For each of 13 crystals of space group P3m1, the following table gives the longitudinal speed of sound, Young's modulus, elastic constant C12 and maximum zone-centre phonon frequency without LO shift as calculated with PET-OMAD-S in UPET.

| crystal | longitudinal speed of sound (km/s) | Young's modulus (GPa) | C12 (GPa) | max. phonon at Γ, no LO shift (cm⁻¹) |
|---|---|---|---|---|
| SrAlSiH | 5.715 | 96.4 | 41.11 | 1179 |
| ScAlGa4N6 | 7.358 | 206.3 | 118.78 | 748 |
| Ta2VMoC2 | 5.636 | 267.2 | 125.61 | 686 |
| Zr2TaC2N | 6.884 | 376.1 | 131.84 | 623 |
| BeCd3Se2S2 | 4.080 | 49.2 | 45.62 | 565 |
| ZrHfNbN3 | 6.690 | 357.1 | 142.34 | 560 |
| Al2GaSbAs2 | 4.809 | 82.8 | 36.15 | 355 |
| Zn4Te2SeS | 4.090 | 66.0 | 40.59 | 313 |
| Zn6Te3Se2S | 4.065 | 65.9 | 41.45 | 304 |
| TiAlCu | 5.380 | 89.4 | 82.39 | 291 |
| MgZnHgTe3 | 3.143 | 35.7 | 30.34 | 260 |
| TaGe2Sn | 2.998 | 18.2 | 42.57 | 242 |
| MgSnPbSe3 | 3.649 | 65.3 | 31.20 | 227 |

The lowest elastic constant C12 is found for MgZnHgTe3 (30.34 GPa), the highest elastic constant C12 for ZrHfNbN3 (142.34 GPa). Crystals with a higher Young's modulus tend to have a higher elastic constant C12 as well. An exception is Al2GaSbAs2: its Young's modulus (82.8 GPa) is higher than that of BeCd3Se2S2 (49.2 GPa), yet its elastic constant C12, 36.15 GPa, is lower than that of BeCd3Se2S2 (45.62 GPa). A further counterexample is given by Zn4Te2SeS relative to TaGe2Sn. Here the higher Young's modulus belongs to Zn4Te2SeS (66.0 GPa vs. 18.2 GPa), and yet Zn4Te2SeS has a lower elastic constant C12, 40.59 GPa as opposed to 42.57 GPa.